# Worked example: defect formation energy and gap between filled and empty levels of point defects in crystals that contain barium

Below you will find 8 point defects in crystals that contain barium, together with their defect formation energy and gap between filled and empty levels. These numbers were calculated using SIESTA 5.4.2 and PBEsol.

```
crystal     crystal structure                                      defect  defect formation energy (eV)  gap between filled and empty levels (eV)
Ba2ZrTiO6                P4mm            O interstitial, cell of 31 atoms                         1.153                                       2.5
Ba2TiSnO6               Fm-3m                 O vacancy, cell of 29 atoms                         3.724                                       1.9
BaZr2PbO6                Amm2           Pb interstitial, cell of 31 atoms                         5.530                                       0.1
Ba2LaSbO6                 R-3         Sb-on-La antisite, cell of 40 atoms                         5.910                                       2.4
Ba3ZrSnO7                I4mm  Ba vacancy (site 1 of 3), cell of 23 atoms                         9.048                                       0.0
BaZrO3       cubic perovskite           Ba interstitial, cell of 41 atoms                         9.197                                       0.0
Ba3ZrHf2O9             P4/mmm                Hf vacancy, cell of 29 atoms                        17.109                                       0.0
BaLi2Ta2O7             I4/mmm                Ta vacancy, cell of 23 atoms                        17.767                                       0.0
```

Broadly speaking, where the gap between filled and empty levels is larger, the defect formation energy is lower. Compare the Sb-on-La antisite in Ba2LaSbO6 with the O vacancy in Ba2TiSnO6. Although the Sb-on-La antisite in Ba2LaSbO6 has the larger gap between filled and empty levels of the two (2.4 eV and 1.9 eV), its defect formation energy of 5.910 eV is higher than the 3.724 eV of the O vacancy in Ba2TiSnO6.

Each defect is neutral, and its energy is given for atoms exchanged with the pure elements.